For 11 crystals that contain tungsten, the volume per atom and density come from calculations with r2SCAN in VASP. The table collects them. The calculations do not give the mean atomic mass. It is derived from the formula of each crystal.

```
crystal            volume per atom (Å³)  mean atomic mass (u)  density (g/cm³)
WS2 (Pn-3m)                       22.58                  82.7              6.1
WSe (zinc blende)                 27.47                 131.4              7.9
AuW (zinc blende)                 24.10                 190.4             13.1
WB3 (Fm-3m)                        8.97                  54.1             10.0
Y3W (Cu3Au type)                  25.91                 112.6              7.2
Na2WBiO6 (Fm-3m)                  13.73                  53.5              6.5
WGe2H4 (I4/mmm)                   10.69                  47.6              7.4
WSi2 (I4/mmm)                     13.43                  80.0              9.9
W3Si (Im-3m)                      17.42                 144.9             13.8
In6WO12 (R-3)                     12.38                  56.0              7.5
WSe2 (rutile)                     21.36                 113.9              8.9
```

- In general, a higher mean atomic mass goes with a larger volume per atom.
- An exception to the trend: W3Si has a higher mean atomic mass than Y3W (144.9 u against 112.6 u), but a smaller volume per atom (17.42 Å³ against 25.91 Å³).
- WSe has the largest volume per atom in the table, 27.47 Å³. WB3 has the smallest, 8.97 Å³.